# Computed lattice parameter b and formation energy for crystals of space group Ima2 that contain oxygen

Listed below are the lattice parameter b and formation energy of 7 crystals of space group Ima2 that contain oxygen, as calculated in SevenNet 0.13.0 with SevenNet-0. The column for the mean atomic mass is derived from the formula of each crystal rather than from the calculations.

| crystal | b (Å) | formation energy (eV/atom) | mean atomic mass (u) |
|---|---|---|---|
| Ca2Sc2O5 | 5.8579 | -3.26 | 27.78 |
| Ca2Ga2O5 | 5.6511 | -2.42 | 33.29 |
| ZnCuO2 | 6.4656 | -0.93 | 40.23 |
| MgZn2CdO4 | 8.0084 | -1.61 | 41.43 |
| Ca2In2O5 | 5.9348 | -2.17 | 43.31 |
| Sr2In2O5 | 6.1515 | -2.15 | 53.88 |
| Ba2In2O5 | 6.2564 | -2.10 | 64.92 |

A tendency can be observed for the formation energy to be higher in crystals whose lattice parameter b is larger, though not without exceptions. Ca2Sc2O5 departs from this tendency: its lattice parameter b is larger than that of Ca2Ga2O5 (5.8579 Å against 5.6511 Å), yet its formation energy is lower (-3.26 eV/atom against -2.42 eV/atom). The 3 crystals that contain calcium have a mean formation energy of -2.62 eV/atom, against -1.70 eV/atom for the remaining crystals. Of the crystals in the table, ZnCuO2 has the highest formation energy (-0.93 eV/atom) and Ca2Sc2O5 the lowest (-3.26 eV/atom). Replacing one element by the next member of its group, as in Ca2In2O5 -2.17 eV/atom, Sr2In2O5 -2.15 eV/atom, Ba2In2O5 -2.10 eV/atom, raises the formation energy at each step.